### Point defects in crystals that contain iodine: gap between filled and empty levels and maximum atomic spin moment

The values in this table are gap between filled and empty levels and maximum atomic spin moment for 9 point defects in crystals that contain iodine, calculated in GPAW 26.7.0 at the HSE06@PBE level. Before these calculations, the structures had been relaxed with a different method, r2SCAN.

<table>
<tr><th>crystal</th><th>crystal structure</th><th>defect</th><th>gap between filled and empty levels (eV)</th><th>max. spin moment of an atom (μB)</th></tr>
<tr><td>Cs2IF</td><td>P4/mbm</td><td>Te-doped, cell of 32 atoms</td><td>1.57</td><td>0.316</td></tr>
<tr><td>BaI2</td><td>P-62m</td><td>I interstitial, cell of 28 atoms</td><td>1.02</td><td>0.233</td></tr>
<tr><td>NbS2I2</td><td>–</td><td>8.33% Te, sheet</td><td>0.98</td><td>0.284</td></tr>
<tr><td>NaAlI4</td><td>Pnma</td><td>Mg-doped, cell of 24 atoms</td><td>0.91</td><td>0.188</td></tr>
<tr><td>ZnI2O6</td><td>P2_1</td><td>12.5% Si</td><td>0.90</td><td>0.142</td></tr>
<tr><td>BaIF</td><td>P4/nmm</td><td>I vacancy, cell of 23 atoms</td><td>0.75</td><td>0.014</td></tr>
<tr><td>TlGeI3</td><td>Cmcm</td><td>Ge-on-I antisite (site 2 of 2), cell of 30 atoms</td><td>0.73</td><td>0.094</td></tr>
<tr><td>BiSI</td><td>Pnma</td><td>Bi vacancy, cell of 23 atoms</td><td>0.54</td><td>0.121</td></tr>
<tr><td>K5ICl4</td><td>R-3m</td><td>Cl vacancy (site 2 of 2), cell of 29 atoms</td><td>0.53</td><td>0.007</td></tr>
</table>

Looking at the gap between filled and empty levels, the range runs from 0.53 eV for the Cl vacancy in K5ICl4 up to 1.57 eV for Te-doped Cs2IF. Crystals with a larger gap between filled and empty levels tend to have a larger maximum atomic spin moment as well, though this is a tendency rather than a strict rule. The I vacancy in BaIF goes against this. Its gap between filled and empty levels is larger than that of the Bi vacancy in BiSI (0.75 eV against 0.54 eV), yet its maximum atomic spin moment is smaller (0.014 μB against 0.121 μB).